For 13 crystals that contain fluorine, I calculated the density, volume per atom and minimum direct gap with PBEsol, using VASP. The values are collected below.

```
crystal                    density (g/cm³)  volume per atom (Å³)  minimum direct gap (eV)
CaCdF4 (P4/mmm)                        4.8                 13.22                      4.3
BaAuSF (P4/nmm)                        8.0                 19.97                      0.5
K2SnF6 (Fm-3m)                         3.4                 16.88                      5.4
Ba2Na2H3F3 (P-4m2)                     4.3                 14.81                      3.4
Li3InF6 (Fm-3m)                        3.3                 12.64                      4.9
CsF (zinc blende)                      3.7                 34.43                      5.3
NaHF2 (I4/mcm)                         2.6                  9.77                      7.0
TiNF (half-Heusler)                    4.6                  9.65                      2.3
Na3Cl2F (I4/mmm)                       2.3                 19.20                      4.9
Cd2HgF6 (P-3m1)                        7.4                 13.47                      1.8
Cs2AgBiF6 (Fm-3m)                      5.7                 20.16                      3.3
BiF3 (Fm-3m)                           9.6                 11.53                      4.2
MgAgF3 (cubic perovskite)              5.3                 11.93                      2.5
```

The largest minimum direct gap in the table belongs to NaHF2 (7.0 eV), and the smallest to BaAuSF (0.5 eV). Crystals with a larger minimum direct gap tend to have a lower density, although the trend is not strict. An exception is BiF3: its minimum direct gap (4.2 eV) is larger than that of TiNF (2.3 eV), yet its density (9.6 g/cm³) is higher than that of TiNF (4.6 g/cm³). The 3 crystals that contain sodium have a mean minimum direct gap of 5.1 eV, against 3.5 eV for the others.